Crystals that contain bismuth compared by mean nearest-neighbour distance and band gap

Collected here are 19 crystals that contain bismuth together with their mean nearest-neighbour distance and band gap, as calculated in the unnamed code with r2SCAN. Unlike the other columns, the mean atomic mass is not calculated but taken from the chemical formula.

| crystal | mean atomic mass (u) | mean nearest-neighbour distance (Å) | band gap (eV) |
|---|---|---|---|
| BiPO4 (Cmmm) | 50.7 | 1.81 | 0.00 |
| Co2CuBiO4 (C2/m) | 56.8 | 1.98 | 0.00 |
| NbBiO4 (Cmmm) | 61.0 | 2.04 | 1.68 |
| La2Al3BiO9 (P-3m1) | 47.4 | 2.04 | 3.47 |
| CuBiO2 (P4mm) | 76.1 | 2.11 | 0.00 |
| LaSc2BiO6 (P-3m1) | 53.4 | 2.13 | 1.81 |
| YCd4BiO4 (P4/mmm) | 81.2 | 2.32 | 0.00 |
| Bi2IBrO2 (Pmn2_1) | 109.5 | 2.50 | 2.44 |
| CaZnBiF (P4/nmm) | 83.4 | 2.60 | 0.48 |
| NaBiS2 (P-6m2) | 74.0 | 2.65 | 1.84 |
| ZrCoBi (half-Heusler) | 119.7 | 2.68 | 1.14 |
| Sr2SnBiP2 (P4mm) | 94.1 | 2.69 | 0.00 |
| Ga2In2Bi2SbAs (R3m) | 123.0 | 2.70 | 0.00 |
| CuAuSnBi (P3m1) | 147.1 | 2.70 | 0.00 |
| Ba3Ca3AlBiO2 (P-4m2) | 80.0 | 2.73 | 0.00 |
| Zn2Bi (P6/mmm) | 113.2 | 2.73 | 0.00 |
| Pd2SnBi (P-6m2) | 135.1 | 2.78 | 0.00 |
| KTl2Bi3S6 (C2/m) | 105.6 | 2.93 | 1.13 |
| K3Bi (Fm-3m) | 81.6 | 3.73 | 0.73 |

Crystals with a higher mean atomic mass tend to have a larger mean nearest-neighbour distance as well. Bi2IBrO2 and Ba3Ca3AlBiO2 provide a counterexample. The mean atomic mass of Bi2IBrO2 is higher (109.5 u against 80.0 u), but the mean nearest-neighbour distance of Bi2IBrO2 is smaller (2.50 Å against 2.73 Å). At 3.73 Å, the mean nearest-neighbour distance of K3Bi is the largest in the table. At the other end stands BiPO4, whose mean nearest-neighbour distance of 1.81 Å is the smallest. The comparison of YCd4BiO4 with K3Bi shows that a similar mean atomic mass (81.2 u and 81.6 u) does not imply a similar mean nearest-neighbour distance (2.32 Å and 3.73 Å).